Calculated Poisson's ratio and formation energy for crystals that contain palladium

What you see in the table are the Poisson's ratio and formation energy of 11 crystals that contain palladium, calculated with SevenNet-l3i5 using SevenNet 0.13.0.

| crystal | structure | Poisson's ratio | formation energy (eV/atom) |
|---|---|---|---|
| LiPd2Ge | Heusler | 0.4224 | -0.62 |
| MnFeNiPd | Pmmm | 0.3274 | -0.05 |
| LiPd | WC type | 0.3446 | -0.44 |
| CoNi6Pd | P4/mmm | 0.3487 | 0.03 |
| VFeNi3Pd3 | P-4m2 | 0.3293 | -0.10 |
| Pd2PtIrSi4 | Pm | 0.3933 | -0.63 |
| Ni3PdSi4 | Pmc2_1 | 0.3734 | -0.50 |
| Ni3Pd | Cu3Au type | 0.3482 | 0.02 |
| Ni2Pd | CdI2 type | 0.3357 | 0.06 |
| NiPd3Pt2Si3 | Amm2 | 0.4081 | -0.71 |
| LiPd | R-3m | 0.3393 | -0.44 |

The formation energy spans from -0.71 eV/atom for NiPd3Pt2Si3 up to 0.06 eV/atom for Ni2Pd. The Poisson's ratio and the formation energy mostly pull in opposite directions here. Where the Poisson's ratio is higher, the formation energy is usually lower. Not every pair fits. For CoNi6Pd the Poisson's ratio is 0.3487 and for VFeNi3Pd3 it is 0.3293, so CoNi6Pd is ahead there. Its formation energy, however, is higher: 0.03 eV/atom for CoNi6Pd, -0.10 eV/atom for VFeNi3Pd3. Group the crystals into those that contain silicon, 3 of them, and the others. The mean formation energy is -0.61 eV/atom for the first group and -0.19 eV/atom for the second.